**Computed volumes per atom across crystals of two elements**

This table brings together the volumes per atom of 13 crystals of two elements. The numbers come from calculations with r2SCAN+rVV10 in VASP 6.6.1. Unlike the other columns, the mean atomic mass is taken straight from the formula.

| crystal | structure | mean atomic mass (u) | volume per atom (Å³) |
|---|---|---|---|
| MoH6 | Im-3m | 14.57 | 6.707 |
| ZnO | P4/nmm | 40.69 | 13.057 |
| FeS2 | Pnnm | 39.99 | 13.368 |
| Zr3C2 | R-3m | 59.54 | 15.629 |
| LiBr | rock salt | 43.42 | 20.115 |
| ZrCl | R-3m | 63.34 | 22.561 |
| Mg3Sc | P6_3/mmc | 29.47 | 22.617 |
| Ti3Te4 | R-3m | 93.43 | 25.895 |
| InCl | Cmcm | 75.13 | 28.142 |
| Bi2Se3 | Pnma | 130.97 | 28.395 |
| SnPb | rock salt | 162.95 | 30.450 |
| GeTe | wurtzite | 100.11 | 33.509 |
| SnSe | zinc blende | 98.84 | 37.326 |

Among these crystals, SnSe has the largest volume per atom, at 37.326 Å³, while MoH6 has the smallest volume per atom, at 6.707 Å³. Sorting the table by volume per atom shows that the mean atomic mass mostly increases along with it, in the sense that a larger volume per atom tends to go with a higher mean atomic mass. Not every crystal fits, though. Mg3Sc has a volume per atom of 22.617 Å³ against 15.629 Å³ for Zr3C2, but its mean atomic mass, at 29.47 u, is lower than the 59.54 u of Zr3C2.